Below are the maximum atomic spin moment and maximum gap near the Fermi level of 6 nitrogen vacancies, obtained from HSE06 calculations in the unnamed plane-wave code. Geometries come from a separate, earlier relaxation with PBE.

| crystal | crystal structure | defect | max. spin moment of an atom (μB) | max. gap near the Fermi level (eV) |
|---|---|---|---|---|
| ScAlN2 | Pmn2_1 | N vacancy (next to 3 Al and 1 Sc), cell of 31 atoms | 0.11 | 1.3 |
| Si2GeN4 | I-42d | N vacancy, cell of 27 atoms | 0.10 | 1.4 |
| TaAlN2O | Cc | N vacancy (next to 1 Al and 2 Ta), cell of 39 atoms | 0.09 | 1.7 |
| MgZnSi2N4 | P2_1 | N vacancy (site 1 of 4), cell of 31 atoms | 0.07 | 1.8 |
| AlN | P6_3/mmc | N vacancy, cell of 47 atoms | 0.03 | 2.9 |
| BN | zinc blende | N vacancy, cell of 31 atoms | 0.07 | 4.0 |

At the top of the maximum gap near the Fermi level scale stands the N vacancy in BN with 4.0 eV, at the bottom the N vacancy in ScAlN2 with 1.3 eV. The maximum atomic spin moment broadly decreases as the maximum gap near the Fermi level increases across the table. Compared with the N vacancy in AlN, the N vacancy in BN has a larger maximum gap near the Fermi level (4.0 eV against 2.9 eV) but a larger maximum atomic spin moment (0.07 μB against 0.03 μB), contrary to the trend.